For 10 crystals that contain gallium, the following table gives the density, density of states near the Fermi level and mean nearest-neighbour distance. These values come from calculations with PBE, carried out in GPAW. Unlike the other columns, the mean atomic mass is not computed from the calculations. It is fixed by the formula alone.

| crystal | structure | mean atomic mass (u) | density (g/cm³) | DOS within 0.2 eV of the Fermi level (states/eV per atom) | mean nearest-neighbour distance (Å) |
|---|---|---|---|---|---|
| GaBSbP3 | P3m1 | 49 | 4.02 | 0.3 | 2.22 |
| NaLaGa8 | C2/m | 72 | 5.65 | 0.2 | 2.71 |
| GaBSbAs | P3m1 | 69 | 5.69 | 0.4 | 2.29 |
| Ga3Ge | P6_3/mmc | 70 | 6.14 | 0.5 | 2.98 |
| GaInTe2 | R-3m | 110 | 6.46 | 0.5 | 3.03 |
| MnGaGe | P4/nmm | 66 | 7.18 | 0.6 | 2.53 |
| Ga2Au2SeS3 | Pm | 89 | 7.56 | 0.3 | 2.50 |
| Nb3Ga2 | P4/mbm | 84 | 8.19 | 0.4 | 2.59 |
| SrTiGa2Pt2 | Imm2 | 111 | 9.15 | 0.7 | 2.69 |
| Ga2Pt3Sn2 | Cm | 137 | 11.63 | 0.4 | 2.63 |

Ga2Pt3Sn2 stands out with a density of 11.63 g/cm³, the highest in the table, while the density of GaBSbP3, at 4.02 g/cm³, is the lowest. On the whole, the mean atomic mass and the density rise together: where the mean atomic mass is higher, the density is mostly higher too, with some exceptions. Compare NaLaGa8 with MnGaGe: NaLaGa8 has the higher mean atomic mass, 72 u against 66 u, while its density of 5.65 g/cm³ is lower than the 7.18 g/cm³ of MnGaGe. Although the atoms of NaLaGa8 are heavier than those of MnGaGe, NaLaGa8 has the lower density. What decides the matter is the volume per atom, which is 21.14 Å³ for NaLaGa8 and 15.22 Å³ for MnGaGe. Because density is the mean atomic mass divided by this volume, the roomier arrangement wins out.